**Computed mean nearest-neighbour distance and density of crystals of the CsCl type that contain molybdenum**

Below are the mean nearest-neighbour distance and density of 6 crystals of the CsCl type that contain molybdenum. All values come from SevenNet-0 calculations run in SevenNet.

\begin{tabular}{lrr}
\hline
crystal & mean nearest-neighbour distance (Å) & density (g/cm³) \\
\hline
WMo & 2.7533 & 14.458 \\
TaMo & 2.8018 & 13.579 \\
NiMo & 2.5938 & 9.557 \\
FeMo & 2.5831 & 9.499 \\
NbMo & 2.8068 & 9.212 \\
TiMo & 2.7393 & 7.546 \\
\hline
\end{tabular}

The density does not follow the mean nearest-neighbour distance in any obvious way here.